For 11 crystals of four elements, the elastic constant C44 and shear modulus were calculated with SevenNet-0 using SevenNet, and the table gives the results.

```
crystal     structure  C44 (GPa)  shear modulus (GPa)
Cu7HgTe2S6       P3m1        9.7                    9
KBa4Sb3O       I4/mcm       11.1                    9
Zn2HgTe2Se       P3m1       11.9                   13
AlGa2AsP2        P3m1       27.7                   31
Sc2Zn2CdO6        R3m       31.6                   40
AlNiAgRu        F-43m       31.8                   12
Al4CoNiRu2       R-3m       42.2                   50
Al4GaInN6        P3m1       81.8                   90
Sr2TiMnO6       Fm-3m       85.2                   82
ZrHfMo4N6       P-3m1       95.0                  110
LaLuAl2O6       P-3m1      113.4                   61
```

In most pairs, the crystal with the higher shear modulus also has the higher elastic constant C44. Compare AlGa2AsP2 with AlNiAgRu: the shear modulus is 31 GPa against 12 GPa, while the elastic constant C44 is 27.7 GPa against 31.8 GPa, so AlGa2AsP2 has the lower elastic constant C44 despite the higher shear modulus. The comparison of Al4GaInN6 with LaLuAl2O6 gives one more exception. Although Al4GaInN6 has the higher shear modulus (90 GPa against 61 GPa), its elastic constant C44 is lower than that of LaLuAl2O6 (81.8 GPa against 113.4 GPa). The elastic constant C44 ranges from 9.7 GPa for Cu7HgTe2S6 to 113.4 GPa for LaLuAl2O6.